**Films with (010) faces: ionisation energy, electron affinity, minimum direct gap and surface energy from calculation**

This table gathers ionisation energy, electron affinity, minimum direct gap and surface energy for 10 films with (010) faces. All of them came from PBEsol calculations run in Quantum ESPRESSO 7.5.

```
crystal           crystal structure    film  ionisation energy (eV)  electron affinity (eV)  minimum direct gap (eV)  surface energy (J/m²)
SiO2(010)                        Cc  13.1 Å                     6.5                    4.88                     1.65                   1.83
SiGeN2O(010)                     Cm   8.9 Å                     6.6                    4.61                     2.06                   1.94
MgZn2CdO4(010)                   Cm   6.6 Å                     5.9                    4.45                     1.45                   0.98
AlGaInN3(010)                    Cm   9.7 Å                     5.5                    4.32                     1.33                   1.82
Al2BAs3(010)                   Imm2  11.4 Å                     4.6                    4.10                     0.73                   1.02
Al3InN4(010)                     Cm   8.0 Å                     5.5                    3.86                     1.64                   1.96
Al3Ga2As3P2(010)                 Cm   4.0 Å                     5.6                    3.80                     1.99                   0.67
BiSb3Te4Se2(010)                 Cm   4.2 Å                     4.8                    3.58                     1.25                   0.27
TlSn2SbO6(010)                 Amm2   5.8 Å                     5.7                    3.00                     2.65                   0.51
TeO2(010)                P2_12_12_1   7.4 Å                     5.7                    2.68                     3.11                   0.36
```

Among these crystals, TeO2(010) had the largest minimum direct gap, at 3.11 eV, and Al2BAs3(010) the smallest, at 0.73 eV. Broadly, the crystals with the larger minimum direct gaps were also those with the higher ionisation energies. A counterexample came from Al3Ga2As3P2(010) and MgZn2CdO4(010): with 1.99 eV the minimum direct gap of Al3Ga2As3P2(010) was larger than the 1.45 eV of MgZn2CdO4(010), but its ionisation energy of 5.6 eV was lower than 5.9 eV. Among the 5 crystals that contain oxygen, the minimum direct gap averaged 2.18 eV, against 1.39 eV among the rest.